**Density and net spin moment per atom computed for a set of crystals of two elements**

For 10 crystals of two elements, the density and net spin moment per atom were calculated with PBE+rVV10L in VASP 6.6.1 and are given in the table. The mean atomic mass is fixed by the formula of each crystal.

```json
[
  {"crystal": "VC", "structure": "WC type", "mean atomic mass (u)": 31.5, "density (g/cm³)": 5.63, "net moment per atom (μB)": 0.342},
  {"crystal": "ZrV", "structure": "CsCl type", "mean atomic mass (u)": 71.1, "density (g/cm³)": 6.27, "net moment per atom (μB)": 0.000},
  {"crystal": "MnGa4", "structure": "Im-3m", "mean atomic mass (u)": 66.8, "density (g/cm³)": 6.39, "net moment per atom (μB)": 0.000},
  {"crystal": "FeCo", "structure": "CsCl type", "mean atomic mass (u)": 57.4, "density (g/cm³)": 8.39, "net moment per atom (μB)": 2.267},
  {"crystal": "FeNi", "structure": "P4/mmm", "mean atomic mass (u)": 57.3, "density (g/cm³)": 8.53, "net moment per atom (μB)": 1.606},
  {"crystal": "MnCo", "structure": "P4/mmm", "mean atomic mass (u)": 56.9, "density (g/cm³)": 8.92, "net moment per atom (μB)": 0.000},
  {"crystal": "MnPd", "structure": "P4/mmm", "mean atomic mass (u)": 80.7, "density (g/cm³)": 9.24, "net moment per atom (μB)": 0.000},
  {"crystal": "CoRu3", "structure": "Imm2", "mean atomic mass (u)": 90.5, "density (g/cm³)": 11.70, "net moment per atom (μB)": 0.166},
  {"crystal": "MnPt", "structure": "P4/mmm", "mean atomic mass (u)": 125.0, "density (g/cm³)": 14.40, "net moment per atom (μB)": 0.000},
  {"crystal": "FePt", "structure": "P4/mmm", "mean atomic mass (u)": 125.5, "density (g/cm³)": 15.05, "net moment per atom (μB)": 1.632}
]
```

With a net spin moment per atom of 1.606 μB, FeNi is close to FePt at 1.632 μB. The mean atomic mass of FeNi, 57.3 u, differs clearly from the 125.5 u of FePt. Within this table, the mean atomic mass cannot be read from the net spin moment per atom. For the 3 crystals that contain iron, the mean net spin moment per atom is 1.835 μB, against 0.073 μB for the rest.